**Young's modulus and maximum zone-centre phonon frequency without LO shift, crystals of space group R-3m**

Calculated with PET-OMat-S in UPET: Young's modulus and maximum zone-centre phonon frequency without LO shift for 8 crystals of space group R-3m. The mean atomic mass is fixed by the formula and is not a result of the runs.

```
crystal     mean atomic mass (u)  Young's modulus (GPa)  max. phonon at Γ, no LO shift (cm⁻¹)
VMoC2                         43                  454.3                                 672.8
GdInN2                        75                  165.7                                 500.9
CaPbTe2                      126                   53.4                                 167.8
ZrNb4N5                       53                  231.9                                 509.4
HgSnSe2                      119                   18.0                                 122.7
Ta4Fe2IrOs                   152                  148.8                                 170.9
MgCoO2                        29                  248.6                                 542.4
Cr6GaSi                       51                  235.9                                 349.8
```

Young's modulus spans from 18.0 GPa for HgSnSe2 to 454.3 GPa for VMoC2. On the whole, maximum zone-centre phonon frequency without LO shift follows Young's modulus: the higher the Young's modulus, the higher the maximum zone-centre phonon frequency without LO shift, with exceptions. Cr6GaSi and GdInN2 go against this: Cr6GaSi has the higher Young's modulus (235.9 GPa against 165.7 GPa) but the lower maximum zone-centre phonon frequency without LO shift (349.8 cm⁻¹ against 500.9 cm⁻¹).